Listed below are 15 crystals of space group Cm with their effective electron mass and band gap, as computed with PBEsol in VASP. The structures used here had been relaxed previously with a separate method, PBE. The column of mean atomic mass depends only on the formula of each crystal, not on the calculations.

| crystal | electron mass (mₑ) | mean atomic mass (u) | band gap (eV) |
|---|---|---|---|
| Sc2AlGaB2N6 | 1.097 | 24 | 2.632 |
| Zn2Al3GaO8 | 0.287 | 29 | 2.114 |
| Si2SnC3 | 0.311 | 35 | 0.827 |
| ScAlGa4N6 | 0.255 | 36 | 2.522 |
| Al2GaInN4 | 0.190 | 37 | 1.729 |
| HfSi3Ge2N8 | 0.315 | 37 | 1.395 |
| Al2Ga3InN6 | 0.182 | 38 | 1.613 |
| K4Na2Al2As3P | 0.155 | 43 | 1.051 |
| HfSiN2O | 1.077 | 50 | 3.058 |
| MgZrTa2O8 | 1.422 | 50 | 3.198 |
| Y2In3BN6 | 0.152 | 51 | 0.350 |
| Ba3PbS2O10 | 1.388 | 53 | 3.388 |
| HfGeN2O | 0.495 | 59 | 2.280 |
| BaPb3S2O10 | 0.844 | 61 | 3.415 |
| Cs5AgSe2S | 0.313 | 107 | 0.844 |

The table shows a tendency for the effective electron mass to rise with the band gap. Although ScAlGa4N6 has a larger band gap than HfSi3Ge2N8 (2.522 eV and 1.395 eV), its effective electron mass of 0.255 mₑ is smaller than the 0.315 mₑ of HfSi3Ge2N8. Another exception concerns Al2GaInN4 and Cs5AgSe2S. The band gap of Al2GaInN4, 1.729 eV, is larger than that of Cs5AgSe2S, 0.844 eV, yet the effective electron mass of Al2GaInN4, 0.190 mₑ, is smaller than that of Cs5AgSe2S, 0.313 mₑ. For the 6 crystals that contain oxygen, the effective electron mass averages 0.919 mₑ. The remaining crystals average 0.330 mₑ.